### Minimum direct gap and formation energy of crystals that contain boron

The table below lists the minimum direct gap and formation energy of 17 crystals that contain boron. All values were calculated with rev-vdW-DF2 using Quantum ESPRESSO.

| crystal | minimum direct gap (eV) | formation energy (eV/atom) |
|---|---|---|
| AlB2N3 (P6_3/mcm) | 2.97 | -1.105 |
| AlB2N3 (R-3c) | 2.89 | -1.126 |
| AlB5N6 (Cm) | 2.87 | -1.160 |
| GaBN2 (P-62m) | 2.42 | -0.587 |
| AlB3N4 (P-6m2) | 2.37 | -0.661 |
| AlBN2 (P-3m1) | 2.03 | -0.512 |
| GaB3N4 (C2/m) | 1.84 | -0.739 |
| AlGa2BN4 (P-6m2) | 1.48 | -0.168 |
| GaB5P2N4 (Cm) | 1.43 | -0.345 |
| Al4B4AsN7 (Pmm2) | 1.31 | -0.595 |
| B2PN (C2/m) | 1.08 | -0.284 |
| B3PN2 (C2/m) | 1.06 | -0.569 |
| Al3B5P8 (Pmm2) | 1.03 | 0.135 |
| GaBP2 (P-6m2) | 0.96 | 0.471 |
| Al3B5As8 (Pmm2) | 0.93 | 0.427 |
| AlB3P2N2 (P-6m2) | 0.67 | -0.126 |
| B6PN5 (P-6m2) | 0.42 | -0.566 |

Of all the crystals listed, GaBP2 has the highest formation energy, at 0.471 eV/atom. The lowest formation energy belongs to AlB5N6, at -1.160 eV/atom. If we compare the minimum direct gap with the formation energy, we see a general tendency for a larger minimum direct gap to come with a lower formation energy. AlBN2 and Al4B4AsN7 are one example that goes against this tendency. AlBN2 has the larger minimum direct gap (2.03 eV against 1.31 eV), but its formation energy is higher: -0.512 eV/atom against -0.595 eV/atom. The same kind of exception appears for AlGa2BN4 and B3PN2. Although the minimum direct gap of AlGa2BN4 (1.48 eV) is larger than that of B3PN2 (1.06 eV), the formation energy of AlGa2BN4 (-0.168 eV/atom) is higher than that of B3PN2 (-0.569 eV/atom). Among the crystals, 14 contain nitrogen. Their mean formation energy is -0.610 eV/atom, against 0.344 eV/atom for the other crystals.